# Calculated density and volume per atom of crystals that contain boron

This table contains calculated density and volume per atom for 14 crystals that contain boron. Method: SevenNet-0. Program: SevenNet. The mean atomic mass is not a calculated result. It follows from the chemical formula.

| crystal | structure | density (g/cm³) | mean atomic mass (u) | volume per atom (Å³) |
|---|---|---|---|---|
| Al4GaB3Sb8 | Cm | 5.0 | 74.01 | 24.801 |
| Al4BSbAs4 | Imm2 | 4.0 | 54.02 | 22.272 |
| Al4GaB3As8 | Cm | 4.3 | 50.59 | 19.724 |
| CuBSe2 | I-42d | 5.6 | 58.07 | 17.274 |
| Ba3BPO7 | P6_3mc | 4.6 | 47.15 | 16.842 |
| YB2 | I4/mmm | 4.0 | 36.84 | 15.396 |
| Al4B4P7N | Cm | 2.7 | 23.87 | 14.645 |
| AlB4P4N | R3m | 3.0 | 20.81 | 11.492 |
| YNi2B2C | I4/mmm | 6.1 | 39.99 | 10.882 |
| CeB2C2 | P4/mbm | 5.7 | 37.15 | 10.813 |
| AlB3P2N2 | P3m1 | 3.1 | 18.67 | 9.942 |
| Mn2AlB2 | Cmmm | 5.8 | 31.70 | 9.103 |
| MgTiB4 | Pmmm | 3.6 | 19.24 | 8.900 |
| ScB4N5 | R3m | 3.7 | 15.82 | 7.121 |

Where the mean atomic mass is higher, the volume per atom is mostly larger as well. Against the trend, CeB2C2, although its mean atomic mass (37.15 u) is higher than that of Al4B4P7N (23.87 u), has a volume per atom of 10.813 Å³, which is smaller than the 14.645 Å³ of Al4B4P7N. YNi2B2C and YB2 also depart from the tendency. YNi2B2C has the higher mean atomic mass (39.99 u vs. 36.84 u) but the smaller volume per atom (10.882 Å³ vs. 15.396 Å³). The largest volume per atom in the table belongs to Al4GaB3Sb8 (24.801 Å³), the smallest volume per atom to ScB4N5 (7.121 Å³). Mean volume per atom: 10.800 Å³ for the 4 crystals that contain nitrogen, 15.601 Å³ for the rest.